Comparing films that contain iodine by ionisation energy, band gap and electron affinity

Here the calculated ionisation energy, band gap and electron affinity are shown for 9 films that contain iodine. The values come from SCAN calculations carried out in VASP. The crystal structures used here were relaxed beforehand with PBEsol.

\begin{tabular}{lrrrrr}
\hline
crystal & crystal structure & film & ionisation energy (eV) & band gap (eV) & electron affinity (eV) \\
\hline
CsI(110) & rock salt & 8.1 Å & 5.22 & 3.9 & 1.27 \\
Mg2AsI(11-20) & P3m1 & 4.1 Å & 5.23 & 1.8 & 3.47 \\
LiIO3(10-10) & P6\_3 & 18.7 Å & 6.76 & 3.8 & 2.92 \\
InI(001) & Cmcm & 14.1 Å & 5.34 & 1.9 & 3.49 \\
KI(001) & rock salt & 7.0 Å & 6.04 & 4.8 & 1.27 \\
KIO3(010) & P2\_1/m & 12.7 Å & 6.39 & 3.7 & 2.65 \\
CsI3(010) & Pnma & 17.0 Å & 5.84 & 2.1 & 3.78 \\
Cs2ZrI6(111) & Fm-3m & 20.0 Å & 5.80 & 2.1 & 3.69 \\
Cd2P3I(001) & C2/c & 3.7 Å & 5.05 & 1.6 & 3.47 \\
\hline
\end{tabular}

Across most of the table, the crystals with a larger electron affinity are the ones with a smaller band gap. Cd2P3I(001) and CsI3(010) are one counterexample. The electron affinity of CsI3(010) (3.78 eV) is larger than that of Cd2P3I(001) (3.47 eV), but the band gap of CsI3(010) (2.1 eV) is larger than that of Cd2P3I(001) (1.6 eV).